For 7 crystals of three elements, longitudinal speed of sound, Young's modulus, bulk modulus and volume per atom were calculated with EAM, using LAMMPS. The table gives the results.

| crystal | longitudinal speed of sound (km/s) | Young's modulus (GPa) | bulk modulus (GPa) | volume per atom (Å³) |
|---|---|---|---|---|
| CoNiCu2 (Pmmm) | 5.2 | 176.9 | 145.8 | 11.4 |
| TiAlAg6 (Pmm2) | 4.0 | 83.2 | 101.7 | 17.2 |
| Ag2Au2Pt (P2/c) | 3.5 | 99.9 | 150.2 | 16.3 |
| AlCuAg2 (C2/c) | 4.6 | 105.4 | 122.2 | 15.8 |
| Co2Ni4Pt3 (C2/m) | 4.4 | 157.9 | 203.1 | 11.9 |
| CuPtMo6 (Pm-3) | 5.7 | 261.4 | 225.1 | 15.7 |
| Fe6Co5Ni (Cmmm) | 5.6 | 170.6 | 177.2 | 11.4 |

Crystals with a higher longitudinal speed of sound mostly have a higher Young's modulus as well. TiAlAg6 and Ag2Au2Pt go against this. TiAlAg6 has the higher longitudinal speed of sound (4.0 km/s against 3.5 km/s), yet its Young's modulus is lower: 83.2 GPa against 99.9 GPa. Averaged over the 3 crystals that contain silver, the longitudinal speed of sound comes to 4.0 km/s. Over the others it comes to 5.2 km/s.